Calculations with r2SCAN in VASP gave the effective electron mass, formation energy, mean nearest-neighbour distance and effective hole mass of 8 crystals of 5 elements. The table below shows the results.

| crystal | structure | electron mass (mₑ) | formation energy (eV/atom) | mean nearest-neighbour distance (Å) | hole mass (mₑ) |
|---|---|---|---|---|---|
| LuNbSiGeO8 | I-4m2 | 2.547 | -2.8839 | 1.759 | 4.5 |
| YTaSiGeO8 | I-4m2 | 1.897 | -2.9283 | 1.770 | 2.6 |
| K2Na2H4Se3S | Cm | 0.359 | -0.7664 | 1.911 | 0.9 |
| Mg5Cd6HgTe6S6 | P31m | 0.196 | -0.8340 | 2.626 | 0.4 |
| Zn3Cd5Te2Se2S4 | Cm | 0.135 | -0.7213 | 2.468 | 0.3 |
| Zn3Cd3Te4SeS | Pm | 0.116 | -0.6058 | 2.581 | 0.2 |
| MgZnCdHgTe4 | Aem2 | 0.102 | -0.5857 | 2.719 | 0.2 |
| Al2Ga3InAs5P | Cm | 0.079 | -0.5005 | 2.438 | 0.2 |

- Most crystals with a larger effective hole mass show a smaller mean nearest-neighbour distance.
- The tendency does not hold for Mg5Cd6HgTe6S6 and Al2Ga3InAs5P. The effective hole mass of Mg5Cd6HgTe6S6 is larger: 0.4 mₑ against 0.2 mₑ. But its mean nearest-neighbour distance is larger: 2.626 Å against 2.438 Å.
- Of the crystals in the table, MgZnCdHgTe4 has the largest mean nearest-neighbour distance, at 2.719 Å. LuNbSiGeO8 has the smallest, at 1.759 Å.